## Table of band gaps for crystals that contain silicon

We calculate the band gaps of 7 crystals that contain silicon. We use G0W0@PBE and run the calculations in VASP. The table below shows the results. We take the structures as relaxed with r2SCAN. The mean atomic mass is not a calculated result. It follows from the formula alone.

```
crystal  structure  band gap (eV)  mean atomic mass (u)
SiO2          C2/c          8.893                  20.0
Si3GeO8         C2          8.167                  23.7
TiSiO4       P-3m1          5.803                  23.3
RuSi         P2_13          0.386                  64.6
Si7Sn        P-4m2          0.766                  39.4
Si2Sn         Imm2          0.729                  58.3
SiGe3O8       C2/m          4.707                  31.2
```

At the top of the band gap scale stands SiO2, with 8.893 eV. At the bottom stands RuSi, with 0.386 eV. The table shows a trend. The mean atomic mass is usually lower in crystals whose band gap is larger. An exception is Si3GeO8 against TiSiO4: Si3GeO8 has the larger band gap of the two (8.167 eV against 5.803 eV), yet its mean atomic mass of 23.7 u is higher than that of TiSiO4 (23.3 u). The mean band gap is 6.893 eV for the 4 crystals that contain oxygen and 0.627 eV for all others.